Calculated ionisation energy and minimum direct gap for films with (010) faces

The table lists the ionisation energy and minimum direct gap of 8 films with (010) faces, calculated with vdW-DF-cx in SIESTA 5.4.2. Structure relaxation was done separately, with PBEsol.

```
crystal          crystal structure    film  ionisation energy (eV)  minimum direct gap (eV)
CsGaSe3(010)                P2_1/c  12.8 Å                   4.115                     2.02
GaAgTeSe(010)                   Cc   8.6 Å                   5.256                     1.41
In2Ag3BiO6(010)               C2/m  10.2 Å                   5.086                     1.70
Mg2Be4P3N(010)                  Cm   7.0 Å                   4.786                     1.63
Sc2S3(010)                    C2/m   5.5 Å                   5.104                     1.47
ZrO2(010)                   P2_1/c  10.4 Å                   3.498                     2.26
Cs2RbKS6(010)                   Cm   7.6 Å                   4.039                     1.76
Ga4SbAs3(010)                   Cm   4.1 Å                   5.265                     1.66
```

The minimum direct gap tends to be smaller where the ionisation energy is higher. Ga4SbAs3(010) runs against this: its ionisation energy is higher than that of Sc2S3(010) (5.265 eV against 5.104 eV), but its minimum direct gap is larger (1.66 eV against 1.47 eV).